Using HSE06 in VASP, we computed the band gaps of 11 crystals of space group Pm. The table summarizes what came out. Keep in mind that the geometries come from an earlier relaxation with r2SCAN. Note for newcomers: the mean atomic mass column comes from the chemical formula, not from the calculations.

| crystal | mean atomic mass (u) | band gap (eV) |
|---|---|---|
| ScAl3N4 | 23 | 4.9 |
| Sc3Al3Ga2N8 | 29 | 4.1 |
| Al7GaP8 | 32 | 2.5 |
| SiSn5N8 | 52 | 1.8 |
| Al3GaInAs5 | 64 | 1.7 |
| Al2Ga2SbP3 | 51 | 1.2 |
| GaInAsP | 73 | 1.1 |
| Zr3Ta5Si8 | 88 | 0.0 |
| ZrTi2PtSi4 | 62 | 0.0 |
| CoNiPd2Si4 | 55 | 0.0 |
| Sb2As2Te3Se3 | 101 | 0.0 |

The mean band gap is 3.6 eV among the 3 crystals that contain nitrogen and 0.8 eV among those that do not. In most rows, a higher mean atomic mass is paired with a smaller band gap. Treat this as a tendency, not a rule. When GaInAsP and CoNiPd2Si4 are compared, the tendency is reversed: GaInAsP has the higher mean atomic mass, 73 u against 55 u, yet its band gap is larger, 1.1 eV against 0.0 eV.